## The band gap and mean nearest-neighbour distance of crystals of three elements

This table gives the band gap and mean nearest-neighbour distance for 11 crystals of three elements. The values come from calculations with PW91, done in GPAW.

```
crystal         structure  band gap (eV)  mean nearest-neighbour distance (Å)
RbLuSe2              R-3m            2.0                                 3.00
TiAl6W             P4/mmm            0.0                                 2.70
GaAlSb2             P-4m2            0.4                                 2.69
Al2SbP             Pmn2_1            0.6                                 2.45
Ga2InP3              P3m1            0.7                                 2.42
In3As2N              Imm2            0.0                                 2.36
LaLuF6               P2/m            6.4                                 2.29
ZrTiN2              P-6m2            0.0                                 2.20
RbAlO2              Fd-3m            3.4                                 2.16
LaAlO3   cubic perovskite            3.5                                 2.07
MgPtO2               R-3m            0.0                                 1.96
```

The mean nearest-neighbour distance of RbLuSe2 is 3.00 Å, the largest in the table. The mean nearest-neighbour distance of MgPtO2 is 1.96 Å, the smallest. No clear link between the mean nearest-neighbour distance and the band gap can be seen here. For ZrTiN2 and RbAlO2, the mean nearest-neighbour distance is nearly the same, 2.20 Å against 2.16 Å. The band gap differs clearly, 0.0 eV against 3.4 eV. With PW91, band gaps usually come out smaller than in measurement.